## Computed lattice parameter b and volume per atom for crystals of space group P2

The table lists lattice parameter b and volume per atom for 10 crystals of space group P2, calculated with PBE in SIESTA 5.4.2.

| crystal | b (Å) | volume per atom (Å³) |
|---|---|---|
| TiTaVSi6 | 6.53 | 13.944 |
| Y2TaNbO8 | 5.50 | 12.529 |
| HfSiGeO6 | 6.15 | 18.452 |
| ZrHf2MoO8 | 5.68 | 14.085 |
| LaScSi2Ge2 | 5.66 | 21.301 |
| NaAlMo2O8 | 5.78 | 11.245 |
| AlAuMo2O8 | 5.78 | 11.517 |
| MgZnW2O8 | 5.79 | 11.425 |
| InCuW2O8 | 5.90 | 12.111 |
| Sc2TaNbO8 | 5.74 | 11.900 |

- No clear link between lattice parameter b and volume per atom appears in these data.
- Volume per atom is largest for LaScSi2Ge2, at 21.301 Å³, and smallest for NaAlMo2O8, at 11.245 Å³.
- Averaged over the 3 crystals that contain silicon, volume per atom is 17.899 Å³. Over the remaining crystals it is 12.116 Å³.
- ZrHf2MoO8 (5.68 Å) and LaScSi2Ge2 (5.66 Å) are close in lattice parameter b, yet their volume per atom is 14.085 Å³ and 21.301 Å³.

Volumes from PBE tend to be a little too large, which makes densities a little too low.